## Table: density of states near the Fermi level, band gap and volume per atom for crystals that contain zinc

Below are 16 crystals that contain zinc with their density of states near the Fermi level, band gap and volume per atom. The values were calculated with PW91, using GPAW. Unlike the other columns, the mean atomic mass follows directly from the formula.

```json
[
  {"crystal": "LaZn", "structure": "CsCl type", "mean atomic mass (u)": 102, "DOS within 0.2 eV of the Fermi level (states/eV per atom)": 1.064, "band gap (eV)": 0.000, "volume per atom (Å³)": 26.535},
  {"crystal": "YZn", "structure": "CsCl type", "mean atomic mass (u)": 77, "DOS within 0.2 eV of the Fermi level (states/eV per atom)": 1.144, "band gap (eV)": 0.000, "volume per atom (Å³)": 22.755},
  {"crystal": "BaZn2Ga2", "structure": "P4/nmm", "mean atomic mass (u)": 82, "DOS within 0.2 eV of the Fermi level (states/eV per atom)": 0.477, "band gap (eV)": 0.000, "volume per atom (Å³)": 22.643},
  {"crystal": "KZn2Ga2", "structure": "P4/nmm", "mean atomic mass (u)": 62, "DOS within 0.2 eV of the Fermi level (states/eV per atom)": 0.458, "band gap (eV)": 0.000, "volume per atom (Å³)": 22.055},
  {"crystal": "ZnSe", "structure": "rock salt", "mean atomic mass (u)": 72, "DOS within 0.2 eV of the Fermi level (states/eV per atom)": 0.285, "band gap (eV)": 0.000, "volume per atom (Å³)": 19.250},
  {"crystal": "ZnCd", "structure": "WC type", "mean atomic mass (u)": 89, "DOS within 0.2 eV of the Fermi level (states/eV per atom)": 0.269, "band gap (eV)": 0.000, "volume per atom (Å³)": 19.106},
  {"crystal": "ZnAu", "structure": "CsCl type", "mean atomic mass (u)": 131, "DOS within 0.2 eV of the Fermi level (states/eV per atom)": 0.238, "band gap (eV)": 0.000, "volume per atom (Å³)": 16.233},
  {"crystal": "ZnAg", "structure": "CsCl type", "mean atomic mass (u)": 87, "DOS within 0.2 eV of the Fermi level (states/eV per atom)": 0.249, "band gap (eV)": 0.000, "volume per atom (Å³)": 16.067},
  {"crystal": "ScZn2Ni", "structure": "Heusler", "mean atomic mass (u)": 59, "DOS within 0.2 eV of the Fermi level (states/eV per atom)": 0.496, "band gap (eV)": 0.000, "volume per atom (Å³)": 14.771},
  {"crystal": "Zn2NiAu", "structure": "Heusler", "mean atomic mass (u)": 97, "DOS within 0.2 eV of the Fermi level (states/eV per atom)": 0.436, "band gap (eV)": 0.000, "volume per atom (Å³)": 14.200},
  {"crystal": "TiZn2Ni", "structure": "Heusler", "mean atomic mass (u)": 59, "DOS within 0.2 eV of the Fermi level (states/eV per atom)": 0.539, "band gap (eV)": 0.000, "volume per atom (Å³)": 13.522},
  {"crystal": "ZnCu", "structure": "CsCl type", "mean atomic mass (u)": 64, "DOS within 0.2 eV of the Fermi level (states/eV per atom)": 0.251, "band gap (eV)": 0.000, "volume per atom (Å³)": 13.026},
  {"crystal": "ZnBe4Ag", "structure": "F-43m", "mean atomic mass (u)": 35, "DOS within 0.2 eV of the Fermi level (states/eV per atom)": 0.149, "band gap (eV)": 0.000, "volume per atom (Å³)": 10.491},
  {"crystal": "ZnBe4Pd", "structure": "F-43m", "mean atomic mass (u)": 35, "DOS within 0.2 eV of the Fermi level (states/eV per atom)": 0.171, "band gap (eV)": 0.000, "volume per atom (Å³)": 9.906},
  {"crystal": "MnZnBe4", "structure": "F-43m", "mean atomic mass (u)": 26, "DOS within 0.2 eV of the Fermi level (states/eV per atom)": 0.329, "band gap (eV)": 0.000, "volume per atom (Å³)": 9.549},
  {"crystal": "ZnBe4Cu", "structure": "F-43m", "mean atomic mass (u)": 27, "DOS within 0.2 eV of the Fermi level (states/eV per atom)": 0.153, "band gap (eV)": 0.000, "volume per atom (Å³)": 9.495}
]
```

LaZn has the largest volume per atom in the table (26.535 Å³). The smallest volume per atom belongs to ZnBe4Cu (9.495 Å³). In most cases, the crystal with the larger volume per atom also has the higher mean atomic mass. Not every pair follows the tendency. KZn2Ga2 has a larger volume per atom than Zn2NiAu (22.055 Å³ against 14.200 Å³), yet its mean atomic mass of 62 u is lower than the 97 u of Zn2NiAu. Likewise, the volume per atom of YZn is larger than that of ZnAu (22.755 Å³ and 16.233 Å³), yet its mean atomic mass is lower, with 77 u for YZn and 131 u for ZnAu. The 4 crystals that contain beryllium have a mean volume per atom of 9.860 Å³. For the others the mean is 18.347 Å³.